For 14 crystals that contain silicon, the elastic constant C44, elastic constant C33 and minimum optical phonon frequency were calculated with PBEsol using VASP 6.6.1. The results are collected in the following table.

```
crystal	C44 (GPa)	C33 (GPa)	min. optical phonon at Γ (cm⁻¹)
Y3Si2I (P-3m1)	39.7	76.82	69.8
CdMoSiO6 (P312)	38.8	149.62	-39.2
SrSi2 (I4_1/amd)	45.9	168.22	126.3
Si5Ge (P3m1)	54.6	186.74	83.5
CaRh2Si2 (I4/mmm)	76.6	208.17	173.9
TiNbSi (P-62m)	111.6	260.63	148.8
Hf2Si (I4/mcm)	127.5	287.09	108.2
HfCo2Si (P4/mmm)	96.2	331.02	121.5
Ru4Si3Ge (R3)	96.1	399.58	149.2
WSiGe (I4mm)	176.4	453.75	185.6
HfSi2SnO8 (I-4m2)	98.9	463.14	134.6
NbSi2 (P6_422)	138.8	469.44	141.9
MoSiC2 (P3m1)	58.2	476.74	85.3
FeSi2 (P4/mmm)	115.8	484.10	229.7
```

In most cases, a crystal with a higher elastic constant C33 also has a higher elastic constant C44. MoSiC2 and Hf2Si run against this tendency. MoSiC2 has the higher elastic constant C33 of the two (476.74 GPa against 287.09 GPa), yet its elastic constant C44 is lower (58.2 GPa against 127.5 GPa). A similar elastic constant C33 does not imply a similar elastic constant C44: NbSi2 (469.44 GPa) and MoSiC2 (476.74 GPa) have values of the elastic constant C44 of 138.8 GPa and 58.2 GPa. Of the crystals in the table, FeSi2 has the highest elastic constant C33 (484.10 GPa) and Y3Si2I the lowest (76.82 GPa). Any negative frequency in the phonon table corresponds to an imaginary frequency and signals that the structure, as currently arranged, is not stable.